Below are 6 crystals with the cubic Laves structure. Their elastic constant C11, Debye temperature and density come from SevenNet-l3i5 calculations run in SevenNet.

| crystal | C11 (GPa) | elastic Debye temperature (K) | density (g/cm³) |
|---|---|---|---|
| HfNb2 | 156.0 | 90.87 | 10.2 |
| NbZn2 | 233.8 | 354.27 | 8.2 |
| CaAl2 | 92.5 | 381.87 | 2.4 |
| LuAl2 | 128.1 | 295.88 | 6.5 |
| SrAl2 | 81.0 | 297.00 | 3.3 |
| BaAl2 | 70.4 | 235.92 | 4.0 |

As a tendency, the crystals with the higher elastic constants C11 are also those with the higher densities, with some exceptions. Compare CaAl2 and BaAl2: the elastic constant C11 is 92.5 GPa for CaAl2 and 70.4 GPa for BaAl2, while the density is 2.4 g/cm³ and 4.0 g/cm³. So here the higher elastic constant C11 goes with the lower density. The series CaAl2 92.5 GPa, SrAl2 81.0 GPa, BaAl2 70.4 GPa differs in one element only, taken from successive rows of one group. The elastic constant C11 falls throughout.